A table of crystals that contain antimony with their Young's modulus, density and mean nearest-neighbour distance

For 9 crystals that contain antimony, the Young's modulus, density and mean nearest-neighbour distance were calculated with PBE+D3(BJ), using SIESTA 5.4.2, and are collected in the table that follows.

| crystal | Young's modulus (GPa) | density (g/cm³) | mean nearest-neighbour distance (Å) |
|---|---|---|---|
| Sr2InSbO6 (P4/mmm) | 146 | 5.92 | 2.182 |
| InBSbP (R3m) | 115 | 5.26 | 2.204 |
| Ba2LaSbO6 (C2/m) | 88 | 6.35 | 2.217 |
| Ba2InSbO6 (P4/mmm) | 190 | 6.72 | 2.223 |
| Ga4SbAsP2 (P-42m) | 103 | 4.78 | 2.448 |
| Al4SbAs3 (P-43m) | 95 | 3.83 | 2.506 |
| Al2SbAs (P3m1) | 84 | 3.96 | 2.529 |
| Al4Sb3As (P-43m) | 80 | 4.09 | 2.574 |
| Na6BiSb (P-6m2) | 34 | 3.38 | 3.087 |

The Young's modulus is highest for Ba2InSbO6, which reaches 190 GPa, and lowest for Na6BiSb, which has 34 GPa. On the whole, crystals with a larger mean nearest-neighbour distance have a lower Young's modulus. One exception is Ba2InSbO6. Its mean nearest-neighbour distance of 2.223 Å exceeds the 2.204 Å of InBSbP, while its Young's modulus, at 190 GPa, is higher than that of InBSbP, at 115 GPa. Ga4SbAsP2 and Ba2LaSbO6 provide another counterexample. With 2.448 Å against 2.217 Å, Ga4SbAsP2 has the larger mean nearest-neighbour distance of the two, but its Young's modulus, 103 GPa, is higher than the value of 88 GPa for Ba2LaSbO6. Although the mean nearest-neighbour distance of InBSbP, 2.204 Å, is close to that of Ba2InSbO6, 2.223 Å, their Young's moduli differ clearly: 115 GPa against 190 GPa.